### Calculated maximum atomic spin moment and degree of spin polarisation near the Fermi level for crystals that contain iron

We calculated the maximum atomic spin moment and degree of spin polarisation near the Fermi level of 13 crystals that contain iron with SCAN. The runs were done in VASP 6.6.1. The table below collects the results. Structural relaxation preceded these calculations and used PBEsol.

| crystal | max. spin moment of an atom (μB) | degree of spin polarisation (%) |
|---|---|---|
| AlFe2B2 (Cmmm) | 1.5 | 27 |
| MnFe2PtB4 (Pm) | 2.2 | 16 |
| MnFeCo3Pd3 (P4mm) | 3.7 | 50 |
| FePd (CsCl type) | 3.3 | 73 |
| LaFeO3 (cubic perovskite) | 3.3 | 43 |
| MnFeCo3Ni3 (P-4m2) | 3.4 | 57 |
| MnFe2Ni (P2/m) | 3.0 | 32 |
| Fe2PtRu (P4/mmm) | 3.2 | 21 |
| FeCo3 (Pmmm) | 2.8 | 54 |
| LaFe2BiO6 (R32) | 3.8 | 35 |
| Fe6CoPt (Amm2) | 2.9 | 15 |
| Fe2CoNi (I-4m2) | 2.8 | 60 |
| FeCoNi (I4mm) | 2.8 | 65 |

Among these crystals, the maximum atomic spin moment is largest for LaFe2BiO6 (3.8 μB). It is smallest for AlFe2B2 (1.5 μB). The maximum atomic spin moment and the degree of spin polarisation near the Fermi level show no clear relation in this table.